## Calculated density of states near the Fermi level and work function of films with (110) faces

Below are 6 films with (110) faces with their density of states near the Fermi level and work function. All values were calculated with PBEsol using GPAW 26.7.0.

```
crystal	crystal structure	film	DOS within 0.2 eV of the Fermi level (states/eV per atom)	work function (eV)
FeCoNi(110)	I4mm	8.7 Å	1.14	4.7
Ti2Al3Co5(110)	–	10 Å, Ti at the surface	0.98	4.7
TiRu(110)	–	9 Å, Ti at the surface	0.70	4.6
Ga2Cu(110)	–	10 Å, Ga at the surface	0.33	4.5
Y2AuHgPb2(110)	–	10 Å, Hg at the surface	0.67	4.3
Sc3In2S5(110)	–	9 Å, In at the surface	0.34	3.7
```

Crystals with a higher density of states near the Fermi level mostly have a larger work function as well. Y2AuHgPb2(110) and Ga2Cu(110) do not fit. The density of states near the Fermi level is higher for Y2AuHgPb2(110) (0.67 states/eV per atom against 0.33 states/eV per atom), while the work function of Y2AuHgPb2(110) is smaller (4.3 eV against 4.5 eV). Of all entries, FeCoNi(110) has the highest density of states near the Fermi level, at 1.14 states/eV per atom, and Ga2Cu(110) the lowest, at 0.33 states/eV per atom.